Worked example: Young's modulus and band gap of crystals that contain phosphorus

For 9 crystals that contain phosphorus, the Young's modulus and band gap are given in the following table. The values were obtained from calculations with PBEsol in VASP.

| crystal | structure | Young's modulus (GPa) | band gap (eV) |
|---|---|---|---|
| Ba2SbPO6 | Fm-3m | 198.1 | 1.9 |
| Al3AsP2 | Imm2 | 111.1 | 1.3 |
| Al6Sb2AsP3 | C2 | 95.0 | 0.9 |
| YP | P6_3/mmc | 50.7 | 0.0 |
| Cs3P2Cl9 | P-3m1 | 19.9 | 2.0 |
| KHfPBr2 | P-6m2 | 21.1 | 0.5 |
| YP | rock salt | 151.2 | 0.0 |
| MoP | NiAs type | 383.2 | 0.0 |
| In3P2N | P3m1 | 82.0 | 0.0 |

In this table, band gap and Young's modulus are not related in any clear way. Of all crystals in the table, MoP has the highest Young's modulus, 383.2 GPa, while Cs3P2Cl9 has the lowest Young's modulus, 19.9 GPa.